Calculated values of the volume per atom, elastic constant C44, elastic constant C11 and elastic constant C12 are reported here for 6 elemental crystals. All calculations were carried out in UPET at the PET-OMAD-S level.

```
crystal  structure  volume per atom (Å³)  C44 (GPa)  C11 (GPa)  C12 (GPa)
Rb             bcc                  84.4        1.8        4.4        4.3
Ca             bcc                  40.1       16.4       20.3       16.0
Sb           Pm-3m                  28.7       18.4      144.9       20.4
Mg             bcc                  22.4       31.6       33.2       34.9
Zr             fcc                  22.2       31.8       77.0       82.6
Ag             bcc                  16.7       67.2      107.6      116.0
```

The volume per atom ranges from 16.7 Å³ for Ag to 84.4 Å³ for Rb. The crystals are ranked in exactly opposite order by volume per atom and by elastic constant C44.